Calculations with PBE in GPAW were carried out for 10 hydrogen interstitials in crystals that contain tin, and the resulting maximum shift of a host atom and defect formation energy are tabulated below.

| crystal | crystal structure | defect | max. shift of a host atom (Å) | defect formation energy (eV) |
|---|---|---|---|---|
| Si3Ge4Sn | Amm2 | H interstitial, cell of 33 atoms | 0.5 | 1.17 |
| Ge3Sn | P3m1 | H interstitial, cell of 33 atoms | 0.5 | 1.02 |
| Ge7Sn | Pmm2 | H interstitial, cell of 33 atoms | 0.5 | 1.15 |
| SiSn3O8 | Cmmm | H interstitial, cell of 25 atoms | 0.3 | 0.79 |
| Ti2SnC | P6_3/mmc | H interstitial, cell of 33 atoms | 0.1 | 0.71 |
| Si2GeSn | P3m1 | H interstitial, cell of 37 atoms | 0.5 | 1.05 |
| Cu2ZnSnS4 | I-4 | H interstitial, cell of 33 atoms | 0.7 | 1.17 |
| Si10GeSn | Cm | H interstitial, cell of 25 atoms | 0.5 | 1.25 |
| GeSnO4 | Cmmm | H interstitial, cell of 25 atoms | 0.2 | 0.60 |
| Ge5Sn | P3m1 | H interstitial, cell of 25 atoms | 0.6 | 1.22 |

- Among the crystals listed, the maximum shift of a host atom is largest for the H interstitial in Cu2ZnSnS4 at 0.7 Å and smallest for the H interstitial in Ti2SnC at 0.1 Å.
- A tendency is seen for the maximum shift of a host atom to be larger in crystals whose defect formation energy is higher.
- This does not hold for the H interstitial in Si10GeSn and the H interstitial in Cu2ZnSnS4. The defect formation energy of the H interstitial in Si10GeSn is higher, 1.25 eV against 1.17 eV, while its maximum shift of a host atom is smaller, 0.5 Å against 0.7 Å.

With atoms exchanged with the pure elements as reference, the energies of the neutral defects are given.